**Sheets that contain tellurium: mean nearest-neighbour distance and work function**

All 10 sheets that contain tellurium in the table were run through VASP with PBE+D3(BJ) to obtain their mean nearest-neighbour distance and work function.

| crystal | form | mean nearest-neighbour distance (Å) | work function (eV) |
|---|---|---|---|
| WMoTe4 | 2 layers | 2.740 | 4.41 |
| CuTe | 2 layers | 2.591 | 4.33 |
| HfTeSe | single layer | 2.738 | 4.76 |
| WTe2 | single layer | 2.749 | 4.34 |
| ZrTeSe | single layer | 2.755 | 4.92 |
| In2Te3 | parallel, Te over In | 2.936 | 5.28 |
| Pt3Te2 | single layer | 2.645 | 3.72 |
| TaSnTe4 | single layer | 2.822 | 4.97 |
| TiTe2 | turned 180°, Te over a deeper Te | 2.754 | 4.79 |
| ZrTe2 | single layer | 2.898 | 4.85 |

Sorting by work function roughly sorts by mean nearest-neighbour distance as well, with a larger work function usually meaning a larger mean nearest-neighbour distance. Not every pair follows the tendency. The work function of HfTeSe is larger than that of WTe2 (4.76 eV versus 4.34 eV), while its mean nearest-neighbour distance of 2.738 Å is smaller than the 2.749 Å of WTe2. In2Te3 has the largest mean nearest-neighbour distance of the set, 2.936 Å, while the smallest mean nearest-neighbour distance is that of CuTe, 2.591 Å.